## On the elastic constant C11 and formation energy of crystals that contain silicon

The 11 crystals that contain silicon in the following table are characterised by their elastic constant C11 and formation energy, each value being the result of a calculation with MACE-MPA-0 in MACE.

\begin{tabular}{lrrr}
\hline
crystal & structure & C11 (GPa) & formation energy (eV/atom) \\
\hline
SiSn6O8 & F-43m & 32 & -1.7354 \\
Ti3NiSi8 & Pm-3m & 84 & -0.1186 \\
TiNiSi4 & R-3m & 167 & -0.3362 \\
ScPdSi & P-62m & 200 & -0.9798 \\
CoIr2Si6 & P-3m1 & 213 & -0.4791 \\
NbSi2BiO8 & I-4m2 & 273 & -2.4360 \\
Ni6SiGe2 & P-62m & 287 & -0.3995 \\
TiSi5N8 & I-4 & 306 & -1.0223 \\
ZrSi2GeO8 & I-42m & 324 & -2.4230 \\
CoMoSi4 & P4/mmm & 348 & -0.2679 \\
CoSi & P2\_13 & 421 & -0.6128 \\
\hline
\end{tabular}

- No clear connection between the elastic constant C11 and the formation energy can be made out in this table.
- Of the crystals listed, Ti3NiSi8 has the highest formation energy, -0.1186 eV/atom, and NbSi2BiO8 the lowest, at -2.4360 eV/atom.
- Among the 3 crystals that contain oxygen, the formation energy is -2.1981 eV/atom on average, while the remaining crystals give a mean of -0.5270 eV/atom.